**Gallium vacancies: maximum shift of a host atom, outward shift of the neighbours and maximum atomic spin moment**

The 10 gallium vacancies in the table below are compared by their maximum shift of a host atom, outward shift of the neighbours and maximum atomic spin moment. Every entry is a calculated value, obtained with PBEsol as implemented in GPAW.

```
crystal    crystal structure                                                             defect  max. shift of a host atom (Å)  mean outward shift of neighbours (Å)  max. spin moment of an atom (μB)
Ga2CS                    R3m                         Ga vacancy (3-fold site), cell of 27 atoms                           0.30                                 0.303                              0.25
MnGa2S4                  I-4                         Ga vacancy (site 1 of 2), cell of 34 atoms                           0.09                                 0.042                              4.04
Mn3Ga                 I4/mmm                                       Ga vacancy, cell of 31 atoms                           0.08                                -0.071                              2.67
CsGaS2                  C2/c                                       Ga vacancy, cell of 31 atoms                           1.07                                -0.079                              0.24
Al3Ga4As7                R3m                         Ga vacancy (site 4 of 4), cell of 41 atoms                           0.30                                -0.257                              0.10
Ga6TeSe5                   –  Ga vacancy (next to 1 Ga, 2 Se and 1 Te), sheet, cell of 35 atoms                           1.42                                -0.268                              0.13
AlGa2As3                P3m1                         Ga vacancy (site 1 of 4), cell of 35 atoms                           0.35                                -0.279                              0.10
Ga2Se3                    Cc                         Ga vacancy (site 2 of 2), cell of 29 atoms                           1.05                                -0.339                              0.14
Ga2CdSe4                 I-4                         Ga vacancy (site 1 of 2), cell of 34 atoms                           0.95                                -0.548                              0.20
Ga2SeS                     –         Ga vacancy (next to 1 Ga and 3 S), sheet, cell of 35 atoms                           1.36                                -0.617                              0.05
```

Broadly speaking, maximum atomic spin moment and outward shift of the neighbours increase together in this table. The tendency does not hold everywhere. For the Ga vacancy in Ga2CdSe4, the maximum atomic spin moment is 0.20 μB, above the 0.10 μB of the Ga vacancy in Al3Ga4As7, but the outward shift of the neighbours of the Ga vacancy in Ga2CdSe4, -0.548 Å, is smaller than that of the Ga vacancy in Al3Ga4As7, -0.257 Å. The maximum atomic spin moment ranges from 0.05 μB for the Ga vacancy in Ga2SeS to 4.04 μB for the Ga vacancy in MnGa2S4.